## Static permittivity and band gap for a set of crystals of four elements

The following table gives calculated values for 12 crystals of four elements: the static permittivity and band gap, obtained with PBE in VASP. Measured band gaps are usually larger than those obtained with PBE.

| crystal | static relative permittivity | band gap (eV) |
|---|---|---|
| CsNa2BO3 (Pmmn) | 8 | 3.26 |
| LiCuHBr (R3m) | 10 | 2.29 |
| Sr2H3NO6 (P-62m) | 10 | 2.84 |
| Li8Ge2SO7 (Pm) | 10 | 2.83 |
| BaMgC2O6 (R-3m) | 10 | 4.06 |
| Al2Ga2AsP3 (Amm2) | 12 | 1.40 |
| Cs2AgSbCl6 (Fm-3m) | 15 | 1.38 |
| Sr2AlSbO6 (Fm-3m) | 21 | 1.85 |
| ZrHf2TiO8 (P2) | 23 | 2.98 |
| Sr2TaGaO6 (I4/m) | 31 | 4.07 |
| Ca2ZrHfO6 (P4mm) | 43 | 3.55 |
| LiTi2SbO6 (R3) | 88 | 2.22 |

The highest static permittivity belongs to LiTi2SbO6, at 88. The lowest static permittivity belongs to CsNa2BO3, at 8. Sorting the crystals by static permittivity leaves the band gap without any clear order, so the two appear unrelated in this set. Among the crystals, 3 contain antimony. Their mean static permittivity is 41, while the other crystals have a mean of 17.